The table lists the band gaps of 8 crystals of two elements, calculated with PBEsol in the unnamed code. We obtain the mean atomic mass from the formula, not from the calculations.

```
crystal    structure  band gap (eV)  mean atomic mass (u)
EuO        rock salt           0.00                  84.0
MgS               Cc           3.12                  28.2
InSe       rock salt           0.00                  96.9
SnO2        I4_1/amd           1.55                  50.2
SrBi3     Cu3Au type           0.00                 178.6
ZnBr2           R-3m           3.22                  75.1
WSe2           P-6m2           1.23                 113.9
LiBr     zinc blende           4.86                  43.4
```

In most pairs of crystals, the one with the higher mean atomic mass has the smaller band gap. WSe2 breaks the pattern relative to EuO. Its mean atomic mass is higher (113.9 u against 84.0 u), and still its band gap is larger (1.23 eV against 0.00 eV).